We calculated the substitution energy and distance to the site's neighbours of 9 point defects in crystals that contain sulfur with PBE+D3, running the calculations in CP2K. The table gathers the results.

```
crystal      crystal structure                                                                 defect  substitution energy (eV)  mean distance to neighbours (Å)
CuBS2                    I-42d                                             Ge-doped, cell of 32 atoms                       1.8                            2.358
Cd2SeS                    R-3m                                             As-doped, cell of 28 atoms                       1.8                            2.782
Sn2TeS3                   R-3m                                             Cl-doped, cell of 24 atoms                      -1.2                            2.870
Ge2Se3S                   P3m1                                              P-doped, cell of 24 atoms                       1.3                            2.445
Sb2S3                     R-3m   Cl-doped, −0.5% biaxial strain in the (0001) plane, cell of 35 atoms                       0.1                            3.030
Sb2Te2S                     P1                                             Bi-doped, cell of 30 atoms                      -0.2                            2.840
Sn4Te3Se2S3                 Pm                                             Br-doped, cell of 24 atoms                      -0.8                            2.992
GaInS2                     R3m                                             Zn-doped, cell of 28 atoms                       0.5                            2.449
Sn2TeSeS2                 P3m1  Sb-doped, −0.75% biaxial strain in the (0001) plane, cell of 24 atoms                      -0.1                            2.877
```

Sort the rows by distance to the site's neighbours and the substitution energy mostly drops as you go, so a larger distance to the site's neighbours usually means a lower substitution energy. Not every pair follows this rule. Cl-doped Sb2S3 has a larger distance to the site's neighbours than Cl-doped Sn2TeS3 (3.030 Å against 2.870 Å), yet its substitution energy is higher: 0.1 eV against -1.2 eV.